# Effective hole mass and minimum direct gap in a set of crystals of space group R3m

The table below gives the effective hole mass and minimum direct gap of 7 crystals of space group R3m, calculated with WC in GPAW 26.7.0. All geometries had been relaxed with PBE prior to the calculations reported here. Mean atomic masses are derived from the formulas and are not outputs of the calculations.

```
crystal    hole mass (mₑ)  minimum direct gap (eV)  mean atomic mass (u)
CaTiO3                1.3                      3.1                    27
Ca2ZrHfO6             1.5                      3.6                    45
PbTiO3                0.6                      2.5                    61
AlInP2                0.2                      1.3                    51
CsKICl                1.7                      3.7                    84
BaTiO3                1.6                      3.0                    47
ZnCdTe2               0.1                      0.5                   108
```

Of all entries, ZnCdTe2 shows the smallest minimum direct gap, 0.5 eV, while CsKICl shows the largest, 3.7 eV. Crystals with a larger effective hole mass tend to have a larger minimum direct gap as well. The trend does not hold for BaTiO3 and CaTiO3. Although BaTiO3 has a larger effective hole mass (1.6 mₑ versus 1.3 mₑ), its minimum direct gap is smaller, at 3.0 eV compared with 3.1 eV. Taking only the 4 crystals that contain oxygen, the minimum direct gap averages 3.0 eV. The remaining crystals average 1.8 eV.